Volume per atom and minimum direct gap in crystals of two elements

Calculations with r2SCAN+rVV10 in the unnamed plane-wave code give the volume per atom and minimum direct gap shown here. The set holds 8 crystals of two elements. One column is different. The mean atomic mass comes from the formula, not from the calculations.

```
crystal  structure  mean atomic mass (u)  volume per atom (Å³)  minimum direct gap (eV)
AlN       wurtzite                    20                 10.37                    4.868
CdI2          P3m1                   122                 35.89                    2.889
HC2         P2_1/c                     8                  9.39                    2.649
SnI2          R-3m                   124                 40.69                    1.976
Si5Ge         P3m1                    36                 20.42                    1.757
WO3         P4/ncc                    58                 13.30                    1.583
SiGe          P3m1                    50                 21.23                    1.159
CoP2        P2_1/c                    40                 12.85                    0.577
```

At the top of the range is SnI2, with the largest volume per atom: 40.69 Å³. At the bottom is HC2, with 9.39 Å³. As a rule, a higher mean atomic mass goes with a larger volume per atom. Some crystals may not follow it. Take WO3 and Si5Ge. WO3 has the higher mean atomic mass, 58 u against 36 u. But its volume per atom is smaller, 13.30 Å³ against 20.42 Å³.